Calculated minimum direct gaps of crystals of space group I-42d

Below are calculated values for 16 crystals of space group I-42d. The table gives the minimum direct gaps, computed with PBE0@PBE in GPAW. The crystal structures were relaxed beforehand with another method, PBE. The calculations do not give the mean atomic mass. It is derived from the formula of each crystal.

| crystal | minimum direct gap (eV) | mean atomic mass (u) |
|---|---|---|
| HfS2 | 4.40 | 80.87 |
| ZnBeS2 | 4.88 | 34.63 |
| MgSiN2 | 5.61 | 20.10 |
| SiO2 | 8.31 | 20.03 |
| Si2GeN4 | 5.47 | 26.40 |
| AgBS2 | 3.92 | 45.70 |
| Zn2SiO4 | 5.31 | 31.83 |
| BeSiN2 | 5.50 | 16.28 |
| ZnBeO2 | 5.17 | 26.60 |
| Hf2SiN4 | 3.63 | 63.01 |
| InAlN2 | 2.97 | 42.45 |
| GeSe2 | 3.20 | 76.86 |
| GaInN2 | 1.86 | 53.14 |
| Hf2GeN4 | 3.55 | 69.38 |
| AuBS2 | 3.22 | 67.97 |
| SnS2 | 3.54 | 60.94 |

At the top of the range in minimum direct gap is SiO2, with 8.31 eV. At the bottom is GaInN2, with 1.86 eV. As a tendency, the minimum direct gap is smaller in crystals whose mean atomic mass is higher. HfS2 and InAlN2 go against this. HfS2 has a higher mean atomic mass (80.87 u against 42.45 u), yet its minimum direct gap is larger (4.40 eV against 2.97 eV). Hf2GeN4 and GaInN2 also break the trend. Hf2GeN4 has the higher mean atomic mass (69.38 u against 53.14 u), but its minimum direct gap is larger (3.55 eV against 1.86 eV). MgSiN2 and SiO2 have nearly the same mean atomic mass, 20.10 u and 20.03 u. Their minimum direct gaps differ clearly, with 5.61 eV against 8.31 eV.